**Computed surface energy and minimum direct gap, films with (100) faces**

For each of 13 films with (100) faces, the surface energy and minimum direct gap were calculated with PBEsol using VASP and are given in the table below.

```
crystal           crystal structure    film  surface energy (J/m²)  minimum direct gap (eV)
Ga3In2As5(100)                   C2   9.2 Å                  0.792                      0.8
In3As2P(100)                   Imm2   6.4 Å                  0.624                      0.9
Al5AsP4(100)                    I-4  17.4 Å                  1.523                      1.0
MgGeN2(100)                  Pna2_1   5.5 Å                  1.649                      1.6
Zn4CdSe5(100)                 I-4m2   6.1 Å                  0.421                      1.7
Al2Ga3As2P3(100)               Imm2   3.9 Å                  0.676                      1.8
MgCd4Se5(100)                 I-4m2   4.3 Å                  0.317                      2.0
ZrTiO4(100)                    C2/m  15.2 Å                  1.180                      2.1
MgZnO2(100)                  Pmn2_1   9.8 Å                  1.247                      2.1
Zn5SeS4(100)                   Imm2   3.8 Å                  0.401                      2.8
HfO2(100)                  P4_2/nmc   8.9 Å                  1.635                      3.3
GeO2(100)                  P4_32_12   5.0 Å                  0.499                      3.5
LiSiNO(100)                  Pca2_1   7.8 Å                  1.674                      3.6
```

In this table, the surface energy and the minimum direct gap show no clear relation. MgGeN2(100) and HfO2(100) have nearly the same surface energy (1.649 J/m² and 1.635 J/m²) but clearly different minimum direct gaps (1.6 eV and 3.3 eV).